I calculated the formation energy and density of states near the Fermi level of 7 crystals of space group Amm2 that contain hydrogen with rev-vdW-DF2, using VASP, and put the results in the table below. I didn't compute the mean atomic mass. It is simply worked out from the formula.

| crystal | mean atomic mass (u) | formation energy (eV/atom) | DOS within 0.2 eV of the Fermi level (states/eV per atom) |
|---|---|---|---|
| GePbH8 | 28.8 | 0.231 | 0.186 |
| MgFeSn2H6 | 32.4 | 0.282 | 0.284 |
| MgNiSn2H6 | 32.6 | 0.187 | 0.107 |
| MgCuSn2H6 | 33.1 | 0.253 | 0.142 |
| SnPbH8 | 33.4 | 0.171 | 0.154 |
| InAgH2O2 | 42.8 | -0.612 | 0.007 |
| SnPbSbH | 112.2 | 0.276 | 0.401 |

In general, the density of states near the Fermi level and the formation energy go up together here. Where the density of states near the Fermi level is higher, the formation energy tends to be higher too. It doesn't hold for every pair. For GePbH8 I get a density of states near the Fermi level of 0.186 states/eV per atom and a formation energy of 0.231 eV/atom, for MgCuSn2H6 a density of states near the Fermi level of 0.142 states/eV per atom and a formation energy of 0.253 eV/atom, so GePbH8 has the higher density of states near the Fermi level but its formation energy is lower.